Table of crystals of space group P3m1 with minimum direct gaps

Below are 9 crystals of space group P3m1. Their minimum direct gaps were calculated with B1WC. The program was VASP. The crystal structures were relaxed beforehand with r2SCAN. The mean atomic mass is not a result of the calculations. It follows from the formula.

```
crystal     mean atomic mass (u)  minimum direct gap (eV)
AlIn3P3N                   59.80                     0.24
GaIn3N4                    58.78                     0.88
AlIn2SbP2                  73.39                     0.97
GaIn3P4                    67.26                     1.31
AlIn2AsP2                  65.58                     1.80
Mg2ZnCdTe4                 92.10                     2.00
Mg2ZnCdSe4                 67.79                     2.24
Mg2ZnCdO4                  36.30                     2.27
Mg2ZnCdS4                  44.33                     2.99
```

Compare the mean atomic mass with the minimum direct gap. No clear pattern appears. The mean minimum direct gap is 1.04 eV for the 5 crystals that contain indium. It is 2.38 eV for the others.